Data set: crystals of the WC type and their Fermi velocity, lattice parameter c and density of states near the Fermi level

This exercise uses calculated data for 10 crystals of the WC type. The table gives Fermi velocity, lattice parameter c and density of states near the Fermi level, obtained with TPSS in VASP. Note on the mass column: it comes from the formula alone, not from the calculations.

| crystal | mean Fermi velocity (×10⁵ m/s) | c (Å) | DOS within 0.2 eV of the Fermi level (states/eV per atom) | mean atomic mass (u) |
|---|---|---|---|---|
| TiN | 2.7 | 2.70 | 0.7 | 30.94 |
| CrN | 3.3 | 2.60 | 0.7 | 33.00 |
| InN | 3.9 | 2.94 | 0.2 | 64.41 |
| MoN | 6.3 | 2.87 | 0.6 | 54.98 |
| WN | 7.0 | 2.93 | 0.5 | 98.92 |
| InP | 8.3 | 3.45 | 0.5 | 72.90 |
| PbAs | 9.2 | 5.32 | 0.6 | 141.06 |
| AlAg | 10.1 | 4.45 | 0.2 | 67.43 |
| PbSb | 11.0 | 5.84 | 0.6 | 164.48 |
| PbBi | 11.2 | 5.98 | 0.6 | 208.09 |

There is a general trend between the lattice parameter c and the Fermi velocity. It is not strict, but a larger lattice parameter c mostly means a higher Fermi velocity. TiN and CrN run against this tendency. Although TiN has the larger lattice parameter c (2.70 Å, compared with 2.60 Å for CrN), its Fermi velocity of 2.7 ×10⁵ m/s is lower than the 3.3 ×10⁵ m/s of CrN.

Consider only the 3 crystals that contain lead. Their mean lattice parameter c comes to 5.71 Å. The remaining crystals give a mean of 3.13 Å. Take CrN 2.60 Å, MoN 2.87 Å, WN 2.93 Å. From one member to the next, a single element is replaced by the one below it in its group. Each step increases the lattice parameter c.